Computed minimum direct gaps for crystals that contain boron

Calculated values of minimum direct gaps for 15 crystals that contain boron are collected in the table. The calculations used WC in Elk. All structures come from an earlier relaxation with PBEsol, a different method. The mean atomic mass needs no calculation of the crystal, since the formula fixes it.

| crystal | minimum direct gap (eV) | mean atomic mass (u) |
|---|---|---|
| InB3N4 (P-43m) | 3.394 | 25.4 |
| InBSbP (P3m1) | 0.464 | 69.6 |
| AlBSbP (P3m1) | 1.112 | 47.6 |
| AlBAs2 (P-4m2) | 0.585 | 46.9 |
| AlBN2 (P3m1) | 5.010 | 16.5 |
| BAs (wurtzite) | 2.122 | 42.9 |
| AlBN2 (P-4m2) | 2.971 | 16.5 |
| BN (wurtzite) | 8.239 | 12.4 |
| B2PN (P3m1) | 0.915 | 16.7 |
| GaBSbP (P3m1) | 0.805 | 58.3 |
| Al2BAs3 (I-4m2) | 0.804 | 48.3 |
| BSb (zinc blende) | 2.609 | 66.3 |
| BP (wurtzite) | 2.723 | 20.9 |
| InBN2 (P-4m2) | 0.769 | 38.4 |
| AlB3N4 (P-43m) | 3.492 | 14.4 |

With 8.239 eV, BN has the largest minimum direct gap in the table, while InBSbP has the smallest, 0.464 eV. Crystals with a larger minimum direct gap mostly have a lower mean atomic mass, though not without exceptions. BSb runs against this: its minimum direct gap is larger than that of InBN2 (2.609 eV against 0.769 eV), yet its mean atomic mass, 66.3 u, is higher than the 38.4 u of InBN2. The same kind of exception occurs for GaBSbP against AlBAs2. With 0.805 eV, GaBSbP has the larger minimum direct gap of the two (0.585 eV for AlBAs2), while its mean atomic mass of 58.3 u is higher than the 46.9 u of AlBAs2.